### Effective electron mass, band gap and effective hole mass for a set of crystals that contain aluminium

We calculated the effective electron mass, band gap and effective hole mass of 16 crystals that contain aluminium with LDA, using Quantum ESPRESSO 7.5, and collected the results in the table below. The crystal structures used here had been relaxed beforehand with PBEsol. The mean atomic mass needs no calculation of this kind, since the formula fixes it. Keep in mind that these calculations say nothing about whether each crystal can actually be made. Some are known only on paper.

| crystal | electron mass (mₑ) | mean atomic mass (u) | band gap (eV) | hole mass (mₑ) |
|---|---|---|---|---|
| AlGaCu2Se4 (I-4) | 0.06 | 67.46 | 0.4 | 0.16 |
| AlIn2N3 (R3) | 0.10 | 49.77 | 0.6 | 0.31 |
| ZnAlPS (R3m) | 0.19 | 38.85 | 1.9 | 0.35 |
| AlGa2N3 (Imm2) | 0.22 | 34.74 | 2.5 | 0.48 |
| AlN (Pa-3) | 0.25 | 20.49 | 2.2 | 0.77 |
| Al4AsP3 (P-43m) | 0.29 | 34.47 | 1.2 | 0.30 |
| Al5As3P2 (R3m) | 0.32 | 42.16 | 1.3 | 0.27 |
| Al5SbAs4 (R3m) | 0.32 | 55.64 | 0.5 | 0.26 |
| Al3P2N (Cmc2_1) | 0.35 | 26.15 | 1.8 | 0.57 |
| Al3InO6 (R3) | 0.37 | 29.18 | 3.6 | 2.07 |
| YAlO3 (cubic perovskite) | 0.45 | 32.78 | 2.8 | 0.74 |
| Al2GaBN4 (I-4) | 0.47 | 23.82 | 3.0 | 0.63 |
| AlGa2B3N6 (P31m) | 0.59 | 23.57 | 3.7 | 0.80 |
| MgZrAl2O6 (P4/mmm) | 0.66 | 26.55 | 1.9 | 1.80 |
| Al2GeSnO6 (R3) | 0.70 | 34.13 | 1.4 | 1.64 |
| ScAlO3 (R3m) | 1.48 | 23.99 | 4.0 | 0.88 |

On the whole, the effective hole mass goes up with the effective electron mass: where the effective electron mass is larger, the effective hole mass is mostly larger too. The trend does not hold for Al5SbAs4 and ZnAlPS. The effective electron mass is 0.32 mₑ for Al5SbAs4 and 0.19 mₑ for ZnAlPS, while the effective hole mass is 0.26 mₑ for Al5SbAs4, which is smaller than the 0.35 mₑ of ZnAlPS. We see this again when comparing Al5As3P2 with AlGa2N3. The effective electron mass is 0.32 mₑ for Al5As3P2 and 0.22 mₑ for AlGa2N3, and the effective hole mass is 0.27 mₑ and 0.48 mₑ respectively, so Al5As3P2 combines the larger effective electron mass with the smaller effective hole mass of the two.